Results for crystals of space group R-3m that contain iodine: mean nearest-neighbour distance, density and band gap

We calculated the mean nearest-neighbour distance, density and band gap of 7 crystals of space group R-3m that contain iodine with rev-vdW-DF2, using VASP. The results are collected in the table.

```
crystal     mean nearest-neighbour distance (Å)  density (g/cm³)  band gap (eV)
Bi2TeI                                     3.12              7.4            0.0
MnBi2P2I2                                  2.89              6.8            0.0
GeBi2As2I2                                 2.99              7.0            0.2
GeBi2P2I2                                  2.93              6.7            0.2
GeBi2Sb2I2                                 3.11              7.0            0.3
ZnI2                                       2.85              5.5            1.5
PbI2                                       3.25              6.0            2.2
```

There was a general trend in the table for the density to be lower when the band gap was larger. The trend did not hold for GeBi2As2I2 and MnBi2P2I2: GeBi2As2I2 had the larger band gap (0.2 eV, against 0.0 eV for MnBi2P2I2), but its density, 7.0 g/cm³, was higher than that of MnBi2P2I2, 6.8 g/cm³.